Here are the electron affinity, minimum direct gap and ionisation energy I got for 11 single layers. All values were calculated in ABINIT with PBE. The geometries came from an earlier relaxation with PBEsol.

| crystal | electron affinity (eV) | minimum direct gap (eV) | ionisation energy (eV) |
|---|---|---|---|
| WMoO4 | 5.3 | 1.79 | 6.5 |
| AgBr | 4.5 | 1.84 | 6.3 |
| AuBr | 5.5 | 0.34 | 5.8 |
| InSe | 3.6 | 2.05 | 5.4 |
| Bi2Te3 | 4.1 | 1.23 | 5.2 |
| WMoSe4 | 3.6 | 1.55 | 5.2 |
| CuBr | 3.5 | 1.68 | 5.1 |
| WSe2 | 3.4 | 1.70 | 5.1 |
| AlBSb2 | 4.1 | 1.00 | 4.8 |
| WMoTe4 | 3.5 | 1.17 | 4.7 |
| WTe2 | 3.5 | 1.23 | 4.7 |

There was a general tendency for a larger electron affinity to go with a higher ionisation energy. One exception was AlBSb2: its electron affinity was larger than that of InSe (4.1 eV against 3.6 eV), yet its ionisation energy was lower (4.8 eV against 5.4 eV).